Values for minimum optical phonon frequency and maximum zone-centre phonon frequency without LO shift of 8 crystals of the WC type come from PBE calculations run in GPAW 26.7.0.

| crystal | min. optical phonon at Γ (cm⁻¹) | max. phonon at Γ, no LO shift (cm⁻¹) |
|---|---|---|
| YTe | 153.2 | 171.4 |
| CoAg | 89.2 | 210.3 |
| MgZr | 109.3 | 227.7 |
| AlAg | 125.6 | 249.0 |
| HfAl | 150.5 | 293.0 |
| NbAl | 172.9 | 332.8 |
| TiAl | 179.4 | 337.4 |
| TaP | 334.1 | 359.3 |

A higher minimum optical phonon frequency usually goes with a higher maximum zone-centre phonon frequency without LO shift. Compare YTe and MgZr: the minimum optical phonon frequency of YTe is higher (153.2 cm⁻¹ against 109.3 cm⁻¹), while its maximum zone-centre phonon frequency without LO shift is lower (171.4 cm⁻¹ against 227.7 cm⁻¹).

YTe and HfAl have nearly the same minimum optical phonon frequency (153.2 cm⁻¹, 150.5 cm⁻¹) but clearly different maximum zone-centre phonon frequency without LO shift: 171.4 cm⁻¹ vs 293.0 cm⁻¹. At 334.1 cm⁻¹, the minimum optical phonon frequency of TaP is the highest here. The minimum optical phonon frequency of CoAg, 89.2 cm⁻¹, is the lowest.